Change in volume per atom and distance to the site's neighbours computed for point defects in crystals that contain hafnium

We calculated the change in volume per atom and distance to the site's neighbours of 20 point defects in crystals that contain hafnium with SevenNet-0, using SevenNet 0.13.0. The results are listed below.

```
crystal     crystal structure                      defect  change in volume (%)  mean distance to neighbours (Å)
Hf3Si2                 P4/mbm                    8.33% Nb                −1.004                             2.74
HfTaC2                 P4/mmm   F-doped, cell of 32 atoms                 0.577                             2.45
HfTiW2Si4                  Pm  As-doped, cell of 32 atoms                 0.657                             2.68
ZrHf3O8                  Pmm2  Sc-doped, cell of 24 atoms                −0.419                             2.10
Ba2HfTaO6              P4/mmm  Cl-doped, cell of 30 atoms                 3.674                             2.37
HfPdSi                   Pnma                    12.5% Ta                −0.967                             3.03
Ba2ZrHfO6              P4/mmm   N-doped, cell of 30 atoms                 0.783                             2.11
Hf4WC5                   R-3m  Ta-doped, cell of 30 atoms                −0.519                             2.26
HfN               zinc blende  Mo-doped, cell of 32 atoms                −1.157                             2.21
HfMoC                    P3m1  Mn-doped, cell of 27 atoms                −2.385                             2.08
ZrHf2TiN4              I4/mmm   O-doped, cell of 32 atoms                 0.240                             2.33
HfFe2             cubic Laves                      25% Zr                 0.578                             2.95
Hf3Ti3N4O6               Amm2   F-doped, cell of 48 atoms                 0.590                             2.21
HfTi3N4                  R-3m   O-doped, cell of 32 atoms                −0.088                             2.23
ZrHfTiN3                 Imm2   C-doped, cell of 30 atoms                 0.382                             2.24
HfSiC2                   P3m1                     5.56% P                 2.635                             2.40
HfTi3O8                  C222  Sc-doped, cell of 36 atoms                 1.472                             2.10
HfCoNiSi2                C2/m  Al-doped, cell of 30 atoms                 0.649                             2.32
ZrHfN2                  P-3m1                    16.7% Ta                −0.657                             2.25
Hf2CN                    C2/m  Ta-doped, cell of 32 atoms                −0.675                             2.27
```

The change in volume per atom does not follow the distance to the site's neighbours in any clear way here.